### Crystals of three elements: density and minimum optical phonon frequency

The rows hold 15 crystals of three elements. Their density and minimum optical phonon frequency are calculated values, obtained with SevenNet-0+D3(BJ) in SevenNet. The mean atomic mass is not a calculated result. It follows from the formula.

| crystal | mean atomic mass (u) | density (g/cm³) | min. optical phonon at Γ (cm⁻¹) |
|---|---|---|---|
| Lu4Ti3O12 (R-3) | 54.5 | 8.3 | 26.1 |
| PtSn2S6 (C2/m) | 69.4 | 5.6 | 56.4 |
| HgCdTe2 (P-4m2) | 142.1 | 6.7 | 19.2 |
| TiSnS4 (P-3m1) | 49.1 | 4.0 | 31.9 |
| CdHg2S3 (P3m1) | 101.6 | 6.5 | 17.9 |
| Sc6GaN7 (Immm) | 31.3 | 4.8 | 107.9 |
| MgZr2O5 (Cmcm) | 35.8 | 4.3 | 82.0 |
| Ga3InN4 (P3m1) | 47.5 | 6.3 | 76.3 |
| ZrGeO4 (Pmn2_1) | 38.0 | 5.6 | 97.2 |
| Ca2NF (P-3m1) | 28.3 | 3.0 | 47.9 |
| HfSiO4 (I4_1/a) | 45.1 | 7.7 | 137.2 |
| LiNbO3 (R-3) | 29.6 | 4.4 | 154.0 |
| LaBiO3 (Pmm2) | 79.2 | 7.2 | -156.8 |
| Y4P2O3 (P-6m2) | 51.7 | 4.7 | -139.3 |
| LiInO2 (P4/nmm) | 38.4 | 5.4 | 53.4 |

At the top for minimum optical phonon frequency stands LiNbO3, with 154.0 cm⁻¹. At the bottom stands LaBiO3, with -156.8 cm⁻¹. Where the mean atomic mass is higher, the minimum optical phonon frequency is mostly lower. One exception is HfSiO4. Its mean atomic mass is higher than that of Ca2NF, 45.1 u against 28.3 u. Yet its minimum optical phonon frequency is higher, 137.2 cm⁻¹ against 47.9 cm⁻¹. Where the table gives a negative frequency, that mode is imaginary. So the structure is not stable in the form shown.